### Results for crystals that contain copper: formation energy and mean nearest-neighbour distance

For 14 crystals that contain copper, the table gives the formation energy and mean nearest-neighbour distance as calculated with r2SCAN+D3(BJ)-ATM. The calculations were run in the unnamed plane-wave code. Unlike the other columns, the mean atomic mass needs no calculation, since it is fixed by the formula alone.

| crystal | structure | mean atomic mass (u) | formation energy (eV/atom) | mean nearest-neighbour distance (Å) |
|---|---|---|---|---|
| InCuTe2 | P-4m2 | 108 | −0.3404 | 2.64 |
| GaInCu2O4 | C2/m | 47 | −1.4005 | 1.89 |
| KY2CuS4 | Cmcm | 51 | −2.0164 | 2.57 |
| Na2LiCuSe2 | P-6m2 | 46 | −1.0246 | 2.63 |
| LaCuO2 | P6_3/mmc | 59 | −2.4987 | 1.95 |
| Nb2CuIr | Pmm2 | 110 | −0.2460 | 2.73 |
| GaCuS2 | I-42d | 49 | −0.7695 | 2.29 |
| AlGaCu2O4 | R-3m | 36 | −1.9036 | 1.87 |
| AlCuO2 | P3m1 | 31 | −1.8095 | 1.81 |
| Cu5Ag3 | I4/mmm | 80 | 0.1430 | 2.66 |
| CuAg3O2 | R-3m | 70 | −0.2363 | 1.94 |
| KNaY4Cu2S8 | Amm2 | 50 | −1.9847 | 2.56 |
| Y2InCu3O6 | C2/m | 48 | −2.1613 | 1.92 |
| CuH12C4N20F2 | P4nc | 11 | −0.1291 | 1.21 |

The largest mean nearest-neighbour distance in the table belongs to Nb2CuIr (2.73 Å), and the smallest to CuH12C4N20F2 (1.21 Å). As a general tendency, the mean nearest-neighbour distance and the mean atomic mass rise together: crystals whose mean nearest-neighbour distance is larger usually have a higher mean atomic mass. This does not hold for Na2LiCuSe2 and CuAg3O2. Although Na2LiCuSe2 has the larger mean nearest-neighbour distance of the two (2.63 Å against 1.94 Å), its mean atomic mass is lower, at 46 u against 70 u. The crystals InCuTe2 and Na2LiCuSe2 have nearly the same mean nearest-neighbour distance, 2.64 Å and 2.63 Å, but clearly different values of the mean atomic mass, 108 u and 46 u.